**Table of outward shift of the neighbours and maximum shift of a host atom: point defects in crystals that contain barium**

We calculated the outward shift of the neighbours and maximum shift of a host atom of 6 point defects in crystals that contain barium with SevenNet-0 in SevenNet 0.13.0 and give the results in the table.

```
crystal	crystal structure	defect	mean outward shift of neighbours (Å)	max. shift of a host atom (Å)
Ba4FeNiO8	Pc	O vacancy (site 4 of 8), cell of 27 atoms	0.35	0.7
Ba2ZrSnO6	Fm-3m	Zr-on-Ba antisite, cell of 40 atoms	-0.10	0.6
Ba2NiMoO6	Fm-3m	Ba vacancy, cell of 29 atoms	0.05	0.1
Ba3SrMo4O16	P1	Mo vacancy (site 3 of 4), cell of 23 atoms	-0.02	2.0
Ba3Hf2TiO9	P-3m1	Ba vacancy (site 1 of 2), cell of 29 atoms	0.04	0.1
Ba3Na2SrLi2H12	P-4m2	Ba-on-Na antisite, cell of 40 atoms	0.14	1.1
```

In this table the outward shift of the neighbours and the maximum shift of a host atom show no clear relation. No crystal here has an outward shift of the neighbours above that of the O vacancy in Ba4FeNiO8, which is 0.35 Å, and none has one below that of the Zr-on-Ba antisite in Ba2ZrSnO6, which is -0.10 Å.